Crystals of space group R32: mean nearest-neighbour distance and density

This screening covers 10 crystals of space group R32. For each crystal, the mean nearest-neighbour distance and density were computed at the MACE-MPA-0 level using MACE 0.3.16.

```json
[
  {"crystal": "HfHgO3", "mean nearest-neighbour distance (Å)": 2.10, "density (g/cm³)": 9.2},
  {"crystal": "Nb3V3Si2", "mean nearest-neighbour distance (Å)": 2.52, "density (g/cm³)": 6.8},
  {"crystal": "GaCu3O3", "mean nearest-neighbour distance (Å)": 1.89, "density (g/cm³)": 6.1},
  {"crystal": "AlGa3O6", "mean nearest-neighbour distance (Å)": 1.93, "density (g/cm³)": 5.7},
  {"crystal": "Sc3BiO6", "mean nearest-neighbour distance (Å)": 2.12, "density (g/cm³)": 5.6},
  {"crystal": "MgSnO3", "mean nearest-neighbour distance (Å)": 2.06, "density (g/cm³)": 5.5},
  {"crystal": "CuSiO3", "mean nearest-neighbour distance (Å)": 1.85, "density (g/cm³)": 5.1},
  {"crystal": "MgGeO3", "mean nearest-neighbour distance (Å)": 1.95, "density (g/cm³)": 4.8},
  {"crystal": "MgSiO3", "mean nearest-neighbour distance (Å)": 1.85, "density (g/cm³)": 3.7},
  {"crystal": "SrAl2B2O7", "mean nearest-neighbour distance (Å)": 1.56, "density (g/cm³)": 2.7}
]
```

Crystals with a higher density tend to have a larger mean nearest-neighbour distance. The trend is not strict. GaCu3O3 and MgSnO3 run against this trend. GaCu3O3 has the higher density (6.1 g/cm³ against 5.5 g/cm³). Yet its mean nearest-neighbour distance is smaller, at 1.89 Å against 2.06 Å.